# Calculated surface energy, mean nearest-neighbour distance and density of states near the Fermi level of films with (10-11) faces

I have now computed surface energy, mean nearest-neighbour distance and density of states near the Fermi level for 8 films with (10-11) faces with PBEsol, running VASP, and the results are collected in the following table.

| crystal | crystal structure | film | surface energy (J/m²) | mean nearest-neighbour distance (Å) | DOS within 0.2 eV of the Fermi level (states/eV per atom) |
|---|---|---|---|---|---|
| GeSb2Te4(10-11) | R-3m | 11.0 Å | 0.349 | 2.8405 | 0.260 |
| AlCu4(10-11) | R-3m | 6.8 Å | 1.444 | 2.4546 | 0.319 |
| Ti2O3(10-11) | R-3c | 6.3 Å | 1.780 | 1.8920 | 0.422 |
| GeSb2Te2Se2(10-11) | R-3m | 3.5 Å | 0.422 | 2.7449 | 0.450 |
| Al3Ni2(10-11) | R-3m | 7.1 Å | 1.647 | 2.3896 | 0.608 |
| Mo2N(10-11) | R-3m | 12.3 Å | 2.595 | 2.0952 | 0.625 |
| Fe2Ni(10-11) | CdI2 type | 4.0 Å | 2.373 | 2.3585 | 1.090 |
| FeNi(10-11) | R-3m | 4.3 Å | 2.562 | 2.3846 | 1.209 |

The mean nearest-neighbour distance ranges from 1.8920 Å for Ti2O3(10-11) to 2.8405 Å for GeSb2Te4(10-11). Broadly, a crystal with a larger mean nearest-neighbour distance has a lower surface energy in these results.

The trend does not hold for FeNi(10-11) and Ti2O3(10-11). Although the mean nearest-neighbour distance of FeNi(10-11) is larger (2.3846 Å compared with 1.8920 Å), its surface energy of 2.562 J/m² is higher than the 1.780 J/m² of Ti2O3(10-11). Al3Ni2(10-11) and FeNi(10-11) have nearly the same mean nearest-neighbour distance (2.3896 Å and 2.3846 Å), yet their surface energy differs clearly, at 1.647 J/m² against 2.562 J/m².